For 9 crystals of space group Cm we calculated the effective hole masses with GLLB-SC, using GPAW, and the results are collected in the following table. The crystal structures had been relaxed with PBEsol before these calculations. The mean atomic mass in the table is not a result of the calculations. It follows directly from the formula.

| crystal | hole mass (mₑ) | mean atomic mass (u) |
|---|---|---|
| Ge4SnTe5 | 0.07 | 104.72 |
| Mg3ZnCd2Te6 | 0.31 | 94.06 |
| HfSn3Se2S6 | 0.88 | 73.74 |
| GaIn4AsP4 | 0.17 | 72.78 |
| Zn5CdTeSeS4 | 0.51 | 64.51 |
| MgZnSe2 | 0.47 | 61.91 |
| HfSiC2 | 1.55 | 57.65 |
| Ga5AsP4 | 0.22 | 54.74 |
| AlGa3AsP3 | 0.24 | 50.50 |

- HfSiC2 has the largest effective hole mass here, 1.55 mₑ, while Ge4SnTe5 has the smallest effective hole mass, 0.07 mₑ.
- For these crystals, the effective hole mass and the mean atomic mass seem to vary independently of each other.
- The 3 crystals that contain gallium have a mean effective hole mass of 0.21 mₑ, the others one of 0.63 mₑ.